Listed below are 11 crystals that contain nickel with their density of states near the Fermi level and Fermi velocity, as obtained from r2SCAN calculations in VASP 6.6.1. Lattice parameters and atomic positions come from an earlier relaxation with PBEsol. The mean atomic mass is not a calculated result. It follows from the chemical formula.

| crystal | structure | DOS within 0.2 eV of the Fermi level (states/eV per atom) | mean Fermi velocity (×10⁵ m/s) | mean atomic mass (u) |
|---|---|---|---|---|
| Al2NiCu | P2/m | 0.339 | 7.112 | 44.05 |
| NbNi3 | I4/mmm | 0.387 | 4.303 | 67.25 |
| ScNi2Sb | Heusler | 0.437 | 3.862 | 71.03 |
| Li2InNi | F-43m | 0.439 | 7.182 | 46.85 |
| Al2CoNi | P2/m | 0.487 | 4.477 | 42.90 |
| NiCu3 | P4/mmm | 0.505 | 5.516 | 62.33 |
| Fe2Ni | I4/mmm | 0.639 | 4.522 | 56.79 |
| CoNiSe2 | P-3m1 | 0.779 | 3.409 | 68.89 |
| FeNi | I4_1/amd | 0.791 | 3.155 | 57.27 |
| NiIr | P3m1 | 1.221 | 2.961 | 125.46 |
| Mn2FeNi | P2/m | 1.225 | 2.290 | 56.10 |

The table shows a tendency for the Fermi velocity to be lower in crystals whose density of states near the Fermi level is higher. Against the trend, NiCu3, although its density of states near the Fermi level (0.505 states/eV per atom) is higher than that of NbNi3 (0.387 states/eV per atom), has a Fermi velocity of 5.516 ×10⁵ m/s, which is higher than the 4.303 ×10⁵ m/s of NbNi3.